The distance to the site's neighbours and substitution energy of 7 antimony-doped crystals fill the table below. None of these numbers is measured. VASP 6.6.1 computes them all with PBEsol.

\begin{tabular}{lrrrr}
\hline
crystal & crystal structure & defect & mean distance to neighbours (Å) & substitution energy (eV) \\
\hline
Zr2SiGeO8 & P-4m2 & Sb-doped, cell of 24 atoms & 1.96 & 7.4 \\
MgTiB2O6 & R-3 & Sb-doped, cell of 40 atoms & 2.00 & 6.1 \\
MgTiO3 & R3c & Sb-doped, cell of 40 atoms & 2.02 & 6.0 \\
VMoN2 & P-6m2 & Sb-doped, cell of 32 atoms & 2.34 & 5.6 \\
TiSnS4 & Imma & Sb-doped, cell of 36 atoms & 2.56 & 0.5 \\
Ni3Sn2S2 & R-3m & Sb-doped, cell of 28 atoms & 2.74 & 0.3 \\
Sc3AlN & Pm-3m & Sb-doped, cell of 35 atoms & 3.12 & -0.8 \\
\hline
\end{tabular}

The two orders mirror each other exactly: first in substitution energy means last in distance to the site's neighbours. Each defect is neutral, and its energy describes the exchange of atoms with the pure elements.